### Overview of formation energy and mean nearest-neighbour distance in crystals of space group P3m1

Each row below is one of 17 crystals of space group P3m1, with its formation energy and mean nearest-neighbour distance as calculated by UPET using PET-OMat-S.

\begin{tabular}{lrr}
\hline
crystal & formation energy (eV/atom) & mean nearest-neighbour distance (Å) \\
\hline
CuAu2Br2Cl & -0.03 & 2.73 \\
Co3CuAg2 & 0.26 & 2.56 \\
Ta3Nb5P8 & -0.96 & 2.55 \\
ZnPbSeS & -0.52 & 2.54 \\
Al2GaPt2 & -0.86 & 2.54 \\
GaIn5P6 & -0.24 & 2.53 \\
In2CoNi2 & 0.09 & 2.50 \\
GaIn2AsP2 & -0.27 & 2.50 \\
CoCuSbAs & -0.07 & 2.48 \\
Sc4InBP6 & -0.54 & 2.43 \\
Mg5Zn3SeS7 & -1.16 & 2.42 \\
LiNiSeS & -0.61 & 2.42 \\
Zn8SeS7 & -0.80 & 2.36 \\
NbGe2B & 0.31 & 2.30 \\
NbW3CN3 & -0.40 & 2.19 \\
MnMoH & 0.06 & 1.93 \\
InBSbN & 0.15 & 1.91 \\
\hline
\end{tabular}

Among the crystals in the table, CuAu2Br2Cl has the largest mean nearest-neighbour distance at 2.73 Å, and InBSbN has the smallest at 1.91 Å. We see no clear connection between mean nearest-neighbour distance and formation energy across these crystals. Co3CuAg2 and ZnPbSeS have nearly the same mean nearest-neighbour distance (2.56 Å and 2.54 Å), but their formation energies clearly differ: 0.26 eV/atom against -0.52 eV/atom.